Calculations with SCAN in VASP provide the density and lattice parameter a of the 6 crystals of space group P4mm that contain germanium gathered in the table below. Unlike the other columns, the mean atomic mass requires no calculation of this kind, since it is fixed by the formula alone.

| crystal | density (g/cm³) | mean atomic mass (u) | a (Å) |
|---|---|---|---|
| HfGeO3 | 7.4 | 60 | 3.990 |
| BaPd2GeP | 7.4 | 91 | 4.387 |
| NbWSi2Ge2 | 9.0 | 80 | 3.286 |
| WMoSi2Ge2 | 9.5 | 80 | 3.251 |
| TaWSi2Ge2 | 10.8 | 94 | 3.278 |
| CoPtSiGe | 11.1 | 89 | 3.269 |

Among these crystals the lattice parameter a is largest for BaPd2GeP, at 4.387 Å, and smallest for WMoSi2Ge2, at 3.251 Å. Comparing the lattice parameter a with the density, one finds that a larger lattice parameter a goes with a lower density in most of the table. The tendency does not hold everywhere. Compared with WMoSi2Ge2, TaWSi2Ge2 has the larger lattice parameter a (3.278 Å against 3.251 Å) but a density that is higher, 10.8 g/cm³ against 9.5 g/cm³.